### Sheets that contain indium: electron affinity and mean nearest-neighbour distance

We calculated the electron affinity and mean nearest-neighbour distance of 7 sheets that contain indium with PBE+D3, using CP2K 2026.2, and collect the values below.

\begin{tabular}{lrrr}
\hline
crystal & form & electron affinity (eV) & mean nearest-neighbour distance (Å) \\
\hline
GaInTe2 & single layer & 3.95 & 2.67 \\
InSe & single layer & 4.46 & 2.68 \\
In2SeS & 2 layers & 4.64 & 2.61 \\
InSbTeSe2 & single layer & 5.04 & 2.87 \\
InBiSe3 & 2 layers & 5.11 & 2.79 \\
InBi2SbS6 & single layer & 5.25 & 2.59 \\
In2Se3 & single layer & 5.70 & 2.73 \\
\hline
\end{tabular}

Across the table, the electron affinity and the mean nearest-neighbour distance vary without a clear connection. The mean nearest-neighbour distance spans from 2.59 Å for InBi2SbS6 to 2.87 Å for InSbTeSe2.